### Volume per atom and density of crystals of the WC type that contain tungsten

Below are calculated values of the volume per atom and density for 11 crystals of the WC type that contain tungsten. The method throughout was PBE, run in VASP 6.6.1. The mean atomic mass is not a calculated result. It follows directly from the formula.

| crystal | volume per atom (Å³) | mean atomic mass (u) | density (g/cm³) |
|---|---|---|---|
| MgW | 17.4 | 104 | 9.93 |
| LiW | 15.8 | 95 | 10.01 |
| ScW | 18.5 | 114 | 10.27 |
| WTe | 20.6 | 156 | 12.53 |
| NbW | 17.5 | 138 | 13.13 |
| WGe | 16.1 | 128 | 13.23 |
| CrW | 14.8 | 118 | 13.28 |
| TbW | 21.1 | 171 | 13.51 |
| CuW | 14.4 | 124 | 14.25 |
| WBi | 21.1 | 196 | 15.45 |
| HfW | 18.9 | 181 | 15.96 |

Where the density is higher, the mean atomic mass is mostly higher as well, though not in every case. It does not hold for CrW against WTe: density 13.28 g/cm³ against 12.53 g/cm³, but mean atomic mass 118 u against 156 u, so the mean atomic mass of CrW is lower. Volume per atom explains it: 20.6 Å³ for WTe and 14.8 Å³ for CrW. That difference outweighs the heavier atoms of WTe, so WTe ends up the less dense of the two. CrW and TbW have almost the same density (13.28 g/cm³ and 13.51 g/cm³), yet their values of mean atomic mass differ clearly: 118 u against 171 u. With PBE, volumes generally run slightly above measured values and densities slightly below.